This table contains the Young's modulus, density, bulk modulus and longitudinal speed of sound of 14 crystals of space group P6_3/mmc. All values were obtained from calculations with PET-OMat-S in UPET.

```
crystal  Young's modulus (GPa)  density (g/cm³)  bulk modulus (GPa)  longitudinal speed of sound (km/s)
TaMoN2                     590            12.06                 356                               7.495
NbMoN2                     550             8.52                 332                               8.610
CrCoSi                     189             6.76                 192                               6.501
GaInO3                     190             6.43                 166                               6.391
FeMoSn                     105             9.50                 148                               4.574
Co3Ag                      100             9.29                 146                               4.566
Zr2NbC                      72             6.86                 137                               4.992
Hf2ZnC                     176            10.90                 121                               4.434
Zr2HfC                     151             8.37                 112                               4.774
Ti2SnP                     129             5.62                 105                               5.519
MgSc2N                      93             2.97                  74                               6.399
GdAgPb                      75            10.25                  56                               3.049
Li2S                        61             1.62                  39                               6.641
Y                           51             4.57                  34                               3.664
```

Crystals with a higher bulk modulus tend to have a higher Young's modulus as well, although the relation is not strict. Compared with Hf2ZnC, FeMoSn has the higher bulk modulus (148 GPa against 121 GPa) and nevertheless the lower Young's modulus (105 GPa against 176 GPa), contrary to the tendency. A further exception is found for Co3Ag and Zr2HfC. Although Co3Ag has the higher bulk modulus (146 GPa against 112 GPa), its Young's modulus of 100 GPa is lower than that of Zr2HfC, which is 151 GPa.